## Minimum direct gap, ionisation energy and surface energy for films with (100) faces

Using PBEsol as implemented in the unnamed plane-wave code, the minimum direct gap, ionisation energy and surface energy were calculated for 10 films with (100) faces. The results are shown below.

| crystal | crystal structure | film | minimum direct gap (eV) | ionisation energy (eV) | surface energy (J/m²) |
|---|---|---|---|---|---|
| ZnCd4Te4Se(100) | I-4m2 | 9.0 Å | 1.3 | 5.28 | 0.3 |
| Cd4HgTe4Se(100) | Imm2 | 9.1 Å | 1.2 | 5.29 | 0.2 |
| Ag2SiSe3(100) | Cmc2_1 | 12.0 Å | 1.2 | 5.38 | 0.1 |
| InTlS2(100) | I4/mcm | 11.6 Å | 0.9 | 5.77 | 0.2 |
| AlAgHg2S4(100) | I-42m | 11.5 Å | 1.3 | 6.35 | 0.4 |
| SiO2(100) | P4_12_12 | 10.1 Å | 2.4 | 7.08 | 2.0 |
| HfO2(100) | Pca2_1 | 10.5 Å | 4.1 | 7.16 | 1.5 |
| TiO2(100) | P2_1/c | 14.1 Å | 2.3 | 7.60 | 1.2 |
| GeO2(100) | rutile | 13.3 Å | 2.0 | 8.29 | 1.1 |
| V2O5(100) | Pmmn | 5.3 Å | 2.5 | 8.29 | 0.3 |

On the whole, a higher surface energy goes with a larger minimum direct gap in this table. Check GeO2(100) and V2O5(100) for yourself. GeO2(100) has the higher surface energy (1.1 J/m², against 0.3 J/m² for V2O5(100)), yet its minimum direct gap (2.0 eV) is smaller than that of V2O5(100) (2.5 eV). In this set, no crystal has a minimum direct gap above that of HfO2(100) (4.1 eV), and none has one below that of InTlS2(100) (0.9 eV).